The table lists the volume per atom and density of 11 crystals of space group P2, all calculated with PET-OMat-S in UPET.

```
crystal     volume per atom (Å³)  density (g/cm³)
AgAuSn6Bi2                 27.45             8.68
TiSiGe                     15.16             5.42
Cu4SeSO2                   14.77             5.58
ZrHf2TiO8                  13.65             6.33
HfV2MoO8                   12.66             5.51
ZrSn3O8                    12.48             6.38
HfSn3O8                    12.39             7.40
MgCdMo2O8                  12.14             5.20
TiSn3O8                    11.91             6.18
Ge3SnO8                    10.24             6.28
HfSi3O8                     8.93             6.06
```

The volume per atom ranges from 8.93 Å³ for HfSi3O8 to 27.45 Å³ for AgAuSn6Bi2. In this table, the density and the volume per atom show no clear relation. To get the density, take the mean atomic mass in u, divide it by the volume per atom in Å³, and multiply by 1.6605. The result is in g/cm³. Down the group, the volume per atom does not move monotonically: TiSn3O8 11.91 Å³, ZrSn3O8 12.48 Å³, HfSn3O8 12.39 Å³.